The following entries cover 10 crystals that contain oxygen. Their minimum direct gaps are calculated values, obtained with PBEsol0 in VASP 6.6.1. Before these calculations, the structures were relaxed with PBE. The column of mean atomic mass is fixed by the formula of each crystal and is not a computed result.

| crystal | structure | mean atomic mass (u) | minimum direct gap (eV) |
|---|---|---|---|
| WMoO6 | P4mm | 47 | 1.9 |
| PbTiO3 | cubic perovskite | 61 | 3.4 |
| SnPb2O4 | P4_2/mbc | 85 | 3.9 |
| BaTiO3 | cubic perovskite | 47 | 3.9 |
| SrTiO3 | cubic perovskite | 37 | 4.3 |
| TaNbO5 | Cm | 51 | 5.1 |
| SnSiO4 | P2 | 35 | 5.2 |
| LiScO2 | P-6m2 | 21 | 5.4 |
| SrZrO3 | cubic perovskite | 45 | 5.9 |
| Sc2Si2O7 | C2/m | 23 | 7.2 |

As a rule, though not without exceptions, the crystals whose minimum direct gap is larger have the lower mean atomic mass. The tendency does not hold for SnPb2O4 and WMoO6. With a minimum direct gap of 3.9 eV, SnPb2O4 exceeds WMoO6 (1.9 eV), while its mean atomic mass of 85 u is higher than the 47 u of WMoO6. The minimum direct gap ranges from 1.9 eV for WMoO6 to 7.2 eV for Sc2Si2O7.